**Calculated minimum direct gap and electron affinity of films that contain arsenic**

The following values of the minimum direct gap and electron affinity refer to 9 films that contain arsenic and were obtained from HSE06@PBE calculations performed with GPAW. All structures used here were previously relaxed with PBEsol.

| crystal | crystal structure | film | minimum direct gap (eV) | electron affinity (eV) |
|---|---|---|---|---|
| Ga5SbAs4(010) | Cm | 8.1 Å | 1.8 | 3.71 |
| Ga3As2P(100) | Pmn2_1 | 7.9 Å | 1.9 | 3.74 |
| In2AsP(11-20) | P3m1 | 6.3 Å | 1.9 | 4.02 |
| Sr3As4(010) | Fdd2 | 8.9 Å | 1.3 | 2.39 |
| GaInAsP(010) | Cm | 4.1 Å | 2.6 | 3.39 |
| AlGa2As3(010) | Cm | 6.0 Å | 1.1 | 4.61 |
| Mg2As2O7(110) | C2/m | 15.3 Å | 5.4 | 3.61 |
| AlAs(11-20) | wurtzite | 4.0 Å | 2.8 | 3.40 |
| KMgAs(11-20) | P6_3mc | 8.9 Å | 1.3 | 1.88 |

Among the crystals listed, AlGa2As3(010) has the largest electron affinity, at 4.61 eV, and KMgAs(11-20) the smallest, at 1.88 eV. Comparing the electron affinity with the minimum direct gap across the table reveals no evident trend. The 4 crystals that contain gallium have a mean electron affinity of 3.86 eV, against 3.06 eV for the remaining entries.